**The elastic constant C11, minimum optical phonon frequency and mean nearest-neighbour distance of crystals that contain germanium as calculated**

This table holds calculated elastic constant C11, minimum optical phonon frequency and mean nearest-neighbour distance for 17 crystals that contain germanium. I ran the calculations in tblite at the GFN1-xTB level. Unlike the other columns, the mean atomic mass comes from the formula, not from the calculations.

| crystal | mean atomic mass (u) | C11 (GPa) | min. optical phonon at Γ (cm⁻¹) | mean nearest-neighbour distance (Å) |
|---|---|---|---|---|
| SiGe (NiAs type) | 50.4 | 155.6 | 63.79 | 2.66 |
| Ge3Sn4Pb (P3m1) | 112.5 | 80.8 | 16.28 | 2.65 |
| GeSn (wurtzite) | 95.7 | 99.3 | 27.63 | 2.63 |
| Ge7Sn5 (R3) | 91.8 | 93.9 | 39.22 | 2.52 |
| SiGe6Sn3 (R3m) | 82.0 | 96.9 | 26.84 | 2.52 |
| Si2Ge5Sn3 (R3m) | 77.5 | 94.6 | 26.12 | 2.52 |
| Si3Ge3Sn2 (P3m1) | 67.4 | 85.8 | 29.14 | 2.50 |
| Si6Ge9Sn (P3m1) | 58.8 | 115.6 | 26.56 | 2.47 |
| Si4Ge5Sn (I-4) | 59.4 | 118.4 | 72.38 | 2.47 |
| Si5Ge6Sn (P3m1) | 57.9 | 119.5 | 30.45 | 2.47 |
| Si5Ge7 (P3) | 54.1 | 130.8 | 59.79 | 2.46 |
| Si7Ge5 (P3m1) | 46.6 | 138.2 | 40.39 | 2.45 |
| TaSi3Ge4 (P-43m) | 69.5 | 96.2 | 42.77 | 2.45 |
| Si8Ge3Sn (P3m1) | 46.8 | 122.2 | 33.05 | 2.44 |
| Si5Ge2SnC4 (P3m1) | 37.7 | 210.5 | 38.71 | 2.01 |
| Ge4SnC3 (P3m1) | 55.7 | 161.7 | 33.13 | 1.98 |
| Si4GePbN8 (I-4) | 36.0 | 238.2 | 112.49 | 1.79 |

As a rule, the elastic constant C11 falls as the mean atomic mass rises in this table, though not in every case. One deviation concerns GeSn and Si3Ge3Sn2: with 95.7 u against 67.4 u, GeSn has the higher mean atomic mass, yet its elastic constant C11, 99.3 GPa, is higher than the 85.8 GPa of Si3Ge3Sn2. I find another exception in Ge4SnC3 versus Si8Ge3Sn. The mean atomic mass is higher for Ge4SnC3, 55.7 u against 46.8 u, but the elastic constant C11 of Ge4SnC3 (161.7 GPa) is higher than that of Si8Ge3Sn (122.2 GPa).